# Elastic constant C33, elastic constant C12 and shear modulus calculated for crystals that contain silicon

The following table contains elastic constant C33, elastic constant C12 and shear modulus for 14 crystals that contain silicon. The values were calculated with GPAW at the PBEsol level. The mean atomic mass given in the table is derived from the formula, not from the calculations.

| crystal | structure | C33 (GPa) | C12 (GPa) | mean atomic mass (u) | shear modulus (GPa) |
|---|---|---|---|---|---|
| SiO2 | P4_12_12 | 43 | 3.2 | 20.0 | 37.99 |
| ZnSiP2 | I-42d | 142 | 64.7 | 38.9 | 55.16 |
| Si2Sn | P-3m1 | 146 | 41.6 | 58.3 | 42.77 |
| SiGe | P6_3/mmc | 177 | 48.3 | 50.4 | 55.40 |
| Si2Ge | P-3m1 | 179 | 48.1 | 42.9 | 57.95 |
| SiCO4 | I4_1md | 186 | 60.9 | 17.3 | 66.40 |
| ZrSiS | P4/nmm | 240 | 85.4 | 50.5 | 97.48 |
| HfSiC2 | P6_3mc | 267 | 100.7 | 57.6 | 55.47 |
| TaSiC2 | P6_3mc | 350 | 121.2 | 58.3 | 102.04 |
| NbSiC2 | P6_3mc | 393 | 114.2 | 36.3 | 81.95 |
| MoSiC2 | R3m | 432 | 159.5 | 37.0 | 96.64 |
| WSi2 | P6_222 | 440 | 87.0 | 80.0 | 157.35 |
| ScTaSi2O8 | I-4m2 | 492 | 80.5 | 34.2 | 108.93 |
| Si2GeC3 | P3m1 | 508 | 98.5 | 27.5 | 171.24 |

Crystals with a higher elastic constant C33 tend to have a higher shear modulus as well. An exception is formed by HfSiC2 and SiCO4: the elastic constant C33 of HfSiC2 (267 GPa) is higher than that of SiCO4 (186 GPa), yet its shear modulus (55.47 GPa) is lower than that of SiCO4 (66.40 GPa). The shear modulus ranges from 37.99 GPa for SiO2 to 171.24 GPa for Si2GeC3. The elastic constant C33 of MoSiC2 (432 GPa) is nearly the same as that of WSi2 (440 GPa), but the shear modulus differs clearly: 96.64 GPa against 157.35 GPa.